For 8 crystals that contain lanthanum, the elastic constants C11 were calculated with PBEsol using VASP 6.6.1. The results are given below. No calculation is involved in the mean atomic mass, which is determined by the formula.

| crystal | structure | C11 (GPa) | mean atomic mass (u) |
|---|---|---|---|
| LaCuS2 | R-3m | 68 | 67 |
| LaMg2Ag | Heusler | 70 | 74 |
| LaTlSe2 | R-3m | 70 | 125 |
| LaAg3 | Fm-3m | 79 | 116 |
| LaYSi | I4/mmm | 93 | 85 |
| LaYBe3As4 | P-6m2 | 126 | 62 |
| LaGa2N3 | P-3m1 | 225 | 53 |
| LaLuSc2O6 | R3 | 295 | 50 |

Of the crystals listed, LaLuSc2O6 has the highest elastic constant C11 (295 GPa) and LaCuS2 the lowest elastic constant C11 (68 GPa). In most cases, a higher mean atomic mass goes with a lower elastic constant C11. The tendency does not hold for LaAg3 and LaCuS2. Although LaAg3 has the higher mean atomic mass, 116 u compared with 67 u, its elastic constant C11 of 79 GPa is higher than the 68 GPa of LaCuS2.